A table of surface energy, mean nearest-neighbour distance and electron affinity for films with (11-20) faces that contain phosphorus

The surface energy, mean nearest-neighbour distance and electron affinity of 13 films with (11-20) faces that contain phosphorus fill the table below. None of these numbers is measured. The unnamed code computes them all with r2SCAN.

| crystal | crystal structure | film | surface energy (J/m²) | mean nearest-neighbour distance (Å) | electron affinity (eV) |
|---|---|---|---|---|---|
| AlGa4P5(11-20) | R3m | 5.8 Å | 0.996 | 2.3345 | 4.99 |
| In2PN(11-20) | P3m1 | 5.8 Å | 0.669 | 2.2124 | 4.56 |
| GaAlP2(11-20) | P3m1 | 5.7 Å | 0.937 | 2.3260 | 4.46 |
| In3AsP2(11-20) | P3m1 | 6.3 Å | 0.702 | 2.5521 | 4.46 |
| Ga4SbAsP2(11-20) | R3m | 8.1 Å | 0.627 | 2.3882 | 3.96 |
| AlP(11-20) | wurtzite | 13.5 Å | 0.948 | 2.3406 | 3.82 |
| In3P2N(11-20) | P3m1 | 3.9 Å | 0.485 | 2.2769 | 3.73 |
| GaInP2(11-20) | P3m1 | 8.0 Å | 0.636 | 2.3802 | 3.68 |
| Al4GaAsP4(11-20) | R3m | 3.9 Å | 0.762 | 2.2958 | 3.65 |
| Al2Ga3SbP4(11-20) | R3m | 3.9 Å | 0.614 | 2.3177 | 3.62 |
| Al2GaIn2P5(11-20) | R3m | 4.0 Å | 0.660 | 2.3313 | 3.59 |
| In4AsP3(11-20) | P3m1 | 4.2 Å | 0.519 | 2.5008 | 3.49 |
| CsCd4P3(11-20) | R-3m | 8.7 Å | 0.438 | 2.6920 | 3.28 |

The electron affinity ranges from 3.28 eV for CsCd4P3(11-20) up to 4.99 eV for AlGa4P5(11-20). Where the surface energy is higher, the electron affinity tends to be larger too. Compare AlP(11-20) with In2PN(11-20). The surface energy is higher for AlP(11-20), 0.948 J/m² against 0.669 J/m², and still the electron affinity of AlP(11-20) is smaller: 3.82 eV against 4.56 eV. Al4GaAsP4(11-20) likewise defies the tendency when set against Ga4SbAsP2(11-20). Its surface energy reaches 0.762 J/m², while Ga4SbAsP2(11-20) stops at 0.627 J/m². Yet the electron affinity of Al4GaAsP4(11-20), 3.65 eV, is smaller than that of Ga4SbAsP2(11-20), 3.96 eV.